This table brings together 12 crystals that contain antimony and reports their Poisson's ratio and bulk modulus, which we compute with PBEsol in the unnamed plane-wave code.

| crystal | Poisson's ratio | bulk modulus (GPa) |
|---|---|---|
| SrLi2CdSb2 (Pmc2_1) | 0.31 | 30.9 |
| NaSbTe2 (R-3m) | 0.26 | 31.0 |
| Tl2BiSbTe4 (C2/m) | 0.25 | 35.7 |
| SrEuMg4Sb4 (P2/m) | 0.23 | 41.6 |
| ZnGeSb2 (I-42d) | 0.27 | 52.1 |
| SbP3 (Pm) | 0.28 | 52.9 |
| Ga3In3Sb2As4 (Cm) | 0.28 | 54.8 |
| Ga5SbAs2P2 (Imm2) | 0.25 | 70.3 |
| Al6SbAs4P (Cm) | 0.28 | 70.6 |
| Al5SbAs2P2 (Imm2) | 0.27 | 73.0 |
| Sr6Li2SbAsO12 (R-3) | 0.27 | 101.4 |
| Sc2PdPtSb2 (P-4m2) | 0.30 | 117.7 |

Sc2PdPtSb2 has the highest bulk modulus in the table, 117.7 GPa, and SrLi2CdSb2 the lowest, 30.9 GPa. The bulk modulus varies from crystal to crystal without any evident link to the Poisson's ratio.